The table lists 12 crystals of three elements with their band gaps, calculated with HSE06+D3(BJ)-ATM in the unnamed code. The geometries come from an earlier relaxation with PBEsol. The formula alone fixes the mean atomic mass, so this column is not a calculated result.

```json
[
  {"crystal": "Zn3CdO4", "structure": "Amm2", "mean atomic mass (u)": 47, "band gap (eV)": 1.939},
  {"crystal": "Mg3ZnO4", "structure": "Cmmm", "mean atomic mass (u)": 25, "band gap (eV)": 5.255},
  {"crystal": "Ga3InAs4", "structure": "P-43m", "mean atomic mass (u)": 78, "band gap (eV)": 0.981},
  {"crystal": "VSiO4", "structure": "I4_1md", "mean atomic mass (u)": 24, "band gap (eV)": 2.877},
  {"crystal": "Ti2SnO6", "structure": "C2", "mean atomic mass (u)": 34, "band gap (eV)": 5.366},
  {"crystal": "Si4SnC5", "structure": "R3m", "mean atomic mass (u)": 29, "band gap (eV)": 1.168},
  {"crystal": "SnSiO4", "structure": "I4_1md", "mean atomic mass (u)": 35, "band gap (eV)": 4.313},
  {"crystal": "Si2SnO6", "structure": "C2", "mean atomic mass (u)": 30, "band gap (eV)": 5.235},
  {"crystal": "In2AuSb3", "structure": "Imm2", "mean atomic mass (u)": 132, "band gap (eV)": 0.000},
  {"crystal": "Ge2SnN4", "structure": "Cc", "mean atomic mass (u)": 46, "band gap (eV)": 2.228},
  {"crystal": "SnC2O6", "structure": "C2", "mean atomic mass (u)": 27, "band gap (eV)": 4.639},
  {"crystal": "GeSnO4", "structure": "Cmmm", "mean atomic mass (u)": 43, "band gap (eV)": 2.840}
]
```

The band gap and the mean atomic mass tend to move in opposite directions: a larger band gap usually means a lower mean atomic mass. The tendency does not hold for Ti2SnO6 and VSiO4. Although Ti2SnO6 has the larger band gap, 5.366 eV compared with 2.877 eV, its mean atomic mass of 34 u is higher than the 24 u of VSiO4. SnSiO4 and Si4SnC5 form a further exception: SnSiO4 has the larger band gap (4.313 eV against 1.168 eV), yet its mean atomic mass of 35 u is higher than the 29 u of Si4SnC5.